Using PBE in the unnamed code, we obtained the volume per atom and band gap of 8 crystals that contain oxygen. The table shows them.

| crystal | volume per atom (Å³) | band gap (eV) |
|---|---|---|
| NbIr2RuO8 (Cmm2) | 11.18 | 0.0 |
| CsS2O6 (Fd-3m) | 11.45 | 0.0 |
| Nd2MnO4 (I4/mmm) | 13.80 | 0.0 |
| Ti2SiO6 (C2) | 17.89 | 3.6 |
| SrCaVO4 (I4mm) | 12.72 | 0.0 |
| Na6AgAuO4 (Cmmm) | 18.62 | 1.7 |
| ZrSnPb2O6 (Amm2) | 14.57 | 2.3 |
| ZrHfZn2O6 (P4/mmm) | 13.85 | 0.0 |

For volume per atom, Na6AgAuO4 stands at the top with 18.62 Å³. NbIr2RuO8 stands at the bottom with 11.18 Å³. The volume per atom largely follows the band gap. Crystals with a larger band gap mostly show a larger volume per atom. Ti2SiO6 and Na6AgAuO4 go against this trend. The band gap of Ti2SiO6 is larger (3.6 eV against 1.7 eV). Yet its volume per atom is smaller: 17.89 Å³ against 18.62 Å³.